For 13 scandium vacancies, the defect formation energy, outward shift of the neighbours and maximum shift of a host atom were calculated with PET-OMat-S using UPET 0.3.1, and the results are given below.

```
crystal,crystal structure,defect,defect formation energy (eV),mean outward shift of neighbours (Å),max. shift of a host atom (Å)
YSc3O6,R3,"Sc vacancy (site 3 of 3), cell of 39 atoms",12.767,0.24,0.36
ScAl2GaO6,R3,"Sc vacancy, cell of 39 atoms",12.270,0.16,0.23
ScGaO3,R32,"Sc vacancy, cell of 39 atoms",12.250,0.23,0.41
Sc7AlN8,P2/m,"Sc vacancy (site 2 of 5), cell of 31 atoms",9.348,0.12,0.12
Sc4AlN5,R-3m,"Sc vacancy (site 2 of 2), cell of 39 atoms",9.255,0.11,0.12
Sc6InN7,R-3m,"Sc vacancy (site 1 of 3), cell of 41 atoms",8.980,0.16,0.17
YSc5N6,C2/m,"Sc vacancy (site 1 of 3), cell of 23 atoms",8.851,0.17,0.19
ScAlN2,P4/mmm,"Sc vacancy, cell of 63 atoms",8.674,0.04,0.26
ScInN2,C2/m,"Sc vacancy (site 1 of 2), cell of 23 atoms",8.470,0.15,0.16
Sc2ZnS4,spinel,"Sc vacancy, cell of 27 atoms",8.355,0.11,0.20
Sc2BC2,I4/mmm,"Sc vacancy, cell of 24 atoms",4.397,0.14,0.25
ScAl3,Cu3Au type,"Sc vacancy, cell of 31 atoms",2.412,-0.07,0.07
ScNi2,cubic Laves,"Sc vacancy, cell of 23 atoms",0.390,-0.06,0.48
```

The outward shift of the neighbours ranges from −0.07 Å for the Sc vacancy in ScAl3 to 0.24 Å for the Sc vacancy in YSc3O6. In general, a larger outward shift of the neighbours goes with a higher defect formation energy in this table, although the relation does not hold for every pair.

One deviation is found for the Sc vacancy in ScInN2 and the Sc vacancy in Sc4AlN5. The outward shift of the neighbours is 0.15 Å for the Sc vacancy in ScInN2 and 0.11 Å for the Sc vacancy in Sc4AlN5, while the defect formation energy is 8.470 eV and 9.255 eV, so the defect formation energy of the Sc vacancy in ScInN2 is lower despite its larger outward shift of the neighbours. Likewise, a larger outward shift of the neighbours is obtained for the Sc vacancy in YSc5N6 than for the Sc vacancy in Sc7AlN8 (0.17 Å against 0.12 Å), while the defect formation energy of the Sc vacancy in YSc5N6, at 8.851 eV, is lower than the 9.348 eV computed for the Sc vacancy in Sc7AlN8. Averaged over the 3 crystals that contain oxygen, the outward shift of the neighbours is 0.21 Å. For the other crystals the average is 0.09 Å. Only neutral defects are included, and their energies are taken relative to the pure elements with which atoms are exchanged.